### Maximum zone-centre phonon frequency without LO shift, longitudinal speed of sound and transverse speed of sound for crystals that contain aluminium

The table lists maximum zone-centre phonon frequency without LO shift, longitudinal speed of sound and transverse speed of sound for 17 crystals that contain aluminium. I calculated all values with PET-OMat-S in UPET.

```
crystal,structure,"max. phonon at Γ, no LO shift (cm⁻¹)",longitudinal speed of sound (km/s),transverse speed of sound (km/s)
AlIn4Sb5,R3m,293.35,3.5,1.85
NbV2Al,Ama2,330.94,5.4,1.92
TiNb3Al2Cu6,P-3m1,262.86,5.1,2.11
AlNiAgPt,Pmmm,254.38,4.6,2.34
Al2In2BiP3,Amm2,403.29,4.5,2.53
Al2In4P3N3,P3m1,703.63,5.2,2.53
AlIn2As2P,Imm2,364.99,4.6,2.58
Al4SbAs3,P-43m,372.85,5.4,3.09
Al6NiCu2,P-3m1,301.30,6.1,3.12
VAl2BiO6,R3,681.44,6.5,3.50
TiAl5AgMo,P4/mmm,314.51,6.4,3.57
Ce2AlFeO6,P4/mmm,690.69,5.9,3.67
Mn4Al5Co,P4/mmm,364.83,7.1,4.14
Al2Ru,I4/mmm,433.37,7.1,4.19
Ti2Al5Co,P4/mmm,385.43,7.2,4.21
Al6PN5,P3m1,809.54,9.5,5.43
Sc3AlN4,Pmmm,672.91,9.8,5.98
```

Where the longitudinal speed of sound is higher, the transverse speed of sound is mostly higher as well. Compare NbV2Al and AlIn2As2P. The longitudinal speed of sound of NbV2Al is higher (5.4 km/s against 4.6 km/s), but its transverse speed of sound, 1.92 km/s, is lower than that of AlIn2As2P, 2.58 km/s. I see one more departure in TiNb3Al2Cu6 and Al2In2BiP3. Although TiNb3Al2Cu6 has the higher longitudinal speed of sound at 5.1 km/s (Al2In2BiP3: 4.5 km/s), the transverse speed of sound of TiNb3Al2Cu6 is lower, at 2.11 km/s compared with 2.53 km/s for Al2In2BiP3. Averaged over the 3 crystals that contain nitrogen, the longitudinal speed of sound is 8.2 km/s. For the others it is 5.7 km/s. Sc3AlN4 has the highest longitudinal speed of sound in the table, 9.8 km/s. AlIn4Sb5 has the lowest, 3.5 km/s.